## Table of calculated mean nearest-neighbour distances for crystals that contain iron

We calculated the mean nearest-neighbour distances of 16 crystals that contain iron using MACE-MPA-0 as implemented in MACE, and the results are collected in the following table. The mean atomic mass is not a calculated result but follows directly from the chemical formula.

\begin{tabular}{lrr}
\hline
crystal & mean nearest-neighbour distance (Å) & mean atomic mass (u) \\
\hline
AlFeF5 (Immm) & 1.8414 & 25.4 \\
FeNiB (Ima2) & 2.1308 & 41.8 \\
Sc2FeBiO6 (R3) & 2.0835 & 45.1 \\
VFe2CoN (Pmmm) & 2.0319 & 47.1 \\
FeRuSb2O6 (Pmm2) & 1.9739 & 49.6 \\
Mn2FeCo (F-43m) & 2.4352 & 56.2 \\
Fe4Ni (C2/m) & 2.4751 & 56.4 \\
Mn2Fe3Ni4Pd (P4mm) & 2.5385 & 61.9 \\
BiFeO3 (Pnma) & 2.1154 & 62.6 \\
InFeBi2O6 (R3) & 2.1263 & 68.5 \\
Fe3GeSn (R3m) & 2.5570 & 71.8 \\
Fe2TeSe (P-6m2) & 2.5453 & 79.6 \\
MnFe2Ni7Pt2 (Pmmm) & 2.5467 & 80.6 \\
Fe2Ni4PdPt (Pmmm) & 2.5942 & 81.0 \\
GaFe4Os2Sn (Amm2) & 2.5428 & 99.0 \\
Fe2Co3Pt3 (Pmmm) & 2.5997 & 109.2 \\
\hline
\end{tabular}

In general, a larger mean nearest-neighbour distance goes along with a higher mean atomic mass in this set. This trend does not hold for every pair, however. Of FeNiB and FeRuSb2O6, FeNiB has the larger mean nearest-neighbour distance (2.1308 Å against 1.9739 Å), yet its mean atomic mass (41.8 u) is lower than that of FeRuSb2O6 (49.6 u). A further exception concerns Mn2FeCo and BiFeO3: although Mn2FeCo has the larger mean nearest-neighbour distance (2.4352 Å against 2.1154 Å), its mean atomic mass of 56.2 u is lower than the 62.6 u found for BiFeO3. The mean nearest-neighbour distance is largest for Fe2Co3Pt3 (2.5997 Å) and smallest for AlFeF5 (1.8414 Å). Mn2Fe3Ni4Pd and GaFe4Os2Sn are almost equal in mean nearest-neighbour distance, at 2.5385 Å and 2.5428 Å, but their mean atomic masses of 61.9 u and 99.0 u are clearly distinct.